### Calculated band gap, formation energy and density of crystals of space group C2 that contain nitrogen

Each row gives the calculated band gap, formation energy and density of one of 12 crystals of space group C2 that contain nitrogen (r2SCAN, the unnamed code).

```
crystal      band gap (eV)  formation energy (eV/atom)  density (g/cm³)
YSc4AlN6             0.663                     -1.9038              4.6
YSc4GaN6             0.879                     -1.7359              5.0
YSc4InN6             1.120                     -1.7370              5.3
YAl4GaN6             3.728                     -1.1667              5.1
Zr3Hf2VN6            0.000                     -1.7692              9.3
Zr2Hf4C5N            0.000                     -1.2916             10.7
Ti6WMoC2N2           0.000                     -0.9250              6.7
YSc2Al2GaN6          1.527                     -1.3926              5.0
Ca3Mg3N4             1.196                     -0.8221              2.7
ZrHf2CN2             0.000                     -1.7043             11.2
Au4Br3N3             0.206                      0.8470              8.8
YSc3AlGaN6           1.377                     -1.5639              4.9
```

Of all entries, ZrHf2CN2 has the highest density, at 11.2 g/cm³, while Ca3Mg3N4 has the lowest, at 2.7 g/cm³. Crystals with a higher density mostly have a smaller band gap. YAl4GaN6 goes against this: its density is higher than that of YSc4AlN6 (5.1 g/cm³ against 4.6 g/cm³), yet its band gap is larger (3.728 eV against 0.663 eV). Similar in density, at 5.1 g/cm³ and 5.0 g/cm³, YAl4GaN6 and YSc2Al2GaN6 differ clearly in band gap, at 3.728 eV and 1.527 eV.

Such calculations cannot tell whether each of these crystals can be made. Some exist only on paper.